The longitudinal speed of sound, Fermi velocity, elastic constant C12 and elastic constant C11 of crystals of space group P-3m1 that contain tin

For 11 crystals of space group P-3m1 that contain tin, the table shows the longitudinal speed of sound, Fermi velocity, elastic constant C12 and elastic constant C11. These were obtained from PBEsol calculations in the unnamed plane-wave code.

| crystal | longitudinal speed of sound (km/s) | mean Fermi velocity (×10⁵ m/s) | C12 (GPa) | C11 (GPa) |
|---|---|---|---|---|
| ZnNiSn2 | 4.2 | 8.96 | 71 | 137.6 |
| CoCuSn2 | 4.5 | 5.44 | 97 | 161.2 |
| NiSn2 | 3.7 | 9.05 | 57 | 99.8 |
| CuAgSn2 | 3.8 | 10.71 | 73 | 115.4 |
| CuPdSn2 | 4.1 | 10.11 | 98 | 133.7 |
| AgPdSn2 | 3.7 | 9.90 | 93 | 111.7 |
| CuAuSn2 | 3.6 | 11.32 | 83 | 122.5 |
| Ag2AuSn | 3.3 | 11.22 | 85 | 120.2 |
| CoAuSn2 | 4.1 | 6.10 | 97 | 168.6 |
| AgAuSn2 | 3.3 | 10.49 | 78 | 100.9 |
| NiAgSn2 | 4.1 | 7.98 | 80 | 138.3 |

The Fermi velocity is highest for CuAuSn2, with 11.32 ×10⁵ m/s. It is lowest for CoCuSn2, with 5.44 ×10⁵ m/s. The table shows an inverse link. A higher Fermi velocity mostly comes with a lower longitudinal speed of sound. Compare ZnNiSn2 with CoAuSn2. The Fermi velocity is higher for ZnNiSn2 (8.96 ×10⁵ m/s) than for CoAuSn2 (6.10 ×10⁵ m/s). Still, the longitudinal speed of sound of ZnNiSn2 is higher, at 4.2 km/s against 4.1 km/s.